Sulfur interstitials in crystals that contain sulfur compared by defect formation energy and maximum shift of a host atom

What follows is a table of 14 sulfur interstitials in crystals that contain sulfur. For each, the defect formation energy and maximum shift of a host atom come from calculations with PET-OMat-S+D3(BJ), carried out in UPET.

```
crystal    crystal structure                                                                      defect  defect formation energy (eV)  max. shift of a host atom (Å)
Mg2SeS                 P-4m2                                            S interstitial, cell of 33 atoms                          0.99                          1.075
Al4Se3S                   Cm                                            S interstitial, cell of 33 atoms                         −1.20                          2.932
GaS                     R-3m  S interstitial, +2.4% biaxial strain in the (0001) plane, cell of 53 atoms                          1.31                          1.075
CdHg2S3                 P3m1                                            S interstitial, cell of 25 atoms                          1.11                          1.086
Mo2SeS3                 P3m1                                            S interstitial, cell of 25 atoms                          2.43                          0.997
WMoS4                  P-6m2    S interstitial, −3% biaxial strain in the (0001) plane, cell of 25 atoms                          2.73                          0.963
Mg3CdS4                Pm-3m                                            S interstitial, cell of 33 atoms                          1.78                          0.970
SbSI                    Pnma                                            S interstitial, cell of 25 atoms                          1.21                          1.329
Sb2TeSeS                 R3m                                            S interstitial, cell of 36 atoms                          0.86                          1.220
Zn6TeSeS4               P3m1                                            S interstitial, cell of 37 atoms                          1.38                          0.942
WMo3S8                  Imm2                                            S interstitial, cell of 25 atoms                          2.52                          0.999
Ga3InSe3S               P3m1                                            S interstitial, cell of 33 atoms                         −0.08                          1.108
Sn2SeS3                 C2/m                                            S interstitial, cell of 25 atoms                          1.25                          1.463
ZrHfS4                 P-3m1                                            S interstitial, cell of 37 atoms                          1.04                          1.030
```

As a rule of thumb, the defect formation energy runs against the maximum shift of a host atom here. A crystal whose maximum shift of a host atom is larger mostly has a defect formation energy that is lower. One exception is the S interstitial in Sn2SeS3. Its maximum shift of a host atom of 1.463 Å is larger than the 1.075 Å of the S interstitial in Mg2SeS, but its defect formation energy, at 1.25 eV, is higher than that of the S interstitial in Mg2SeS, at 0.99 eV. The maximum shift of a host atom ranges from 0.942 Å for the S interstitial in Zn6TeSeS4 up to 2.932 Å for the S interstitial in Al4Se3S.

The defects are neutral, and the energies listed assume that atoms are exchanged with the pure elements.